Calculations with r2SCAN+rVV10 in the unnamed plane-wave code gave the band gap and volume per atom shown below for 9 crystals of space group Pm that contain sulfur. The mean atomic mass is not a calculated result. It follows from the chemical formula.

| crystal | mean atomic mass (u) | band gap (eV) | volume per atom (Å³) |
|---|---|---|---|
| Ge4SeS3 | 58 | 1.29 | 21.7 |
| Ge2Sn2Se3S | 81 | 1.02 | 24.8 |
| InBi2SbTe4S2 | 123 | 0.74 | 30.7 |
| Al2Bi2Te3S3 | 95 | 0.66 | 26.9 |
| Sb4Te2SeS3 | 92 | 0.58 | 28.1 |
| Sb4Te4SeS | 111 | 0.36 | 31.0 |
| NbMoSeS3 | 61 | 0.00 | 19.3 |
| MoSnSeS3 | 65 | 0.00 | 22.0 |
| ZnSnS2 | 62 | 0.00 | 25.5 |

Of all entries, Sb4Te4SeS has the largest volume per atom (31.0 Å³). The smallest belongs to NbMoSeS3 (19.3 Å³). The mean atomic mass and the volume per atom tend to rise together. Where the mean atomic mass is higher, the volume per atom is mostly larger.

Compare Ge2Sn2Se3S and ZnSnS2. The mean atomic mass is 81 u for Ge2Sn2Se3S and 62 u for ZnSnS2, and the volume per atom is 24.8 Å³ for Ge2Sn2Se3S and 25.5 Å³ for ZnSnS2. The crystal with the higher mean atomic mass thus has the smaller volume per atom, against the tendency. For the 3 crystals that contain antimony, the mean volume per atom is 29.9 Å³, compared with 23.4 Å³ for the others.